For 6 crystals with the zinc-blende structure that contain oxygen I calculated the formation energy and lattice parameter a with WC, using SIESTA, and the following table sets out the results. I have included the mean atomic mass, but it was not calculated in the same sense as the other columns. It comes from the formula alone.

| crystal | formation energy (eV/atom) | a (Å) | mean atomic mass (u) |
|---|---|---|---|
| HgO | -0.36 | 5.1820 | 108.29 |
| CdO | -1.06 | 5.0720 | 64.20 |
| RbO | -0.46 | 6.2045 | 50.73 |
| ZnO | -1.55 | 4.5562 | 40.69 |
| MgO | -2.67 | 4.6055 | 20.15 |
| BeO | -2.81 | 3.8133 | 12.51 |

If we sort the table by formation energy, BeO comes at one end with -2.81 eV/atom and HgO at the other with -0.36 eV/atom. As a rough rule, the higher the mean atomic mass, the higher the formation energy, with some exceptions.

Compare CdO and RbO. The mean atomic mass is 64.20 u for CdO and 50.73 u for RbO, the formation energy -1.06 eV/atom and -0.46 eV/atom. Here the crystal with the higher mean atomic mass has the lower formation energy, contrary to the trend. Consider ZnO -1.55 eV/atom, CdO -1.06 eV/atom, HgO -0.36 eV/atom. Each step replaces an element by the next one down the same group, and each step raises the formation energy.